Each row of the table is one of 11 crystals of space group P3m1 that contain carbon, with its density of states near the Fermi level and lattice parameter a as obtained from PBEsol calculations in VASP.

```
crystal   DOS within 0.2 eV of the Fermi level (states/eV per atom)  a (Å)
HfV2CN2                                                       0.581  3.031
TiVC                                                          1.101  2.931
Nb2VCN2                                                       0.485  2.905
TiNb2CN2                                                      0.445  3.067
Nb4WCN4                                                       0.217  2.934
TaSnPbC                                                       0.641  3.347
In2CO                                                         0.192  3.665
SiGePbC                                                       0.133  3.817
SrCd2CO                                                       0.189  3.848
NbGaGeC                                                       0.443  3.184
GeSn5C4                                                       0.348  3.505
```

Looking at the density of states near the Fermi level column, TiVC comes out on top with 1.101 states/eV per atom and SiGePbC at the bottom with 0.133 states/eV per atom. In this table, a larger lattice parameter a mostly goes along with a lower density of states near the Fermi level.

Nb4WCN4 and TaSnPbC are one counterexample. The lattice parameter a of TaSnPbC (3.347 Å) is larger than that of Nb4WCN4 (2.934 Å), but the density of states near the Fermi level of TaSnPbC (0.641 states/eV per atom) is higher than that of Nb4WCN4 (0.217 states/eV per atom). Among the crystals, 3 contain vanadium. Their mean density of states near the Fermi level is 0.722 states/eV per atom, compared with 0.326 states/eV per atom for the remaining ones. Although TiVC and Nb2VCN2 are close in lattice parameter a (2.931 Å and 2.905 Å), their density of states near the Fermi level is clearly not the same, at 1.101 states/eV per atom for TiVC and 0.485 states/eV per atom for Nb2VCN2.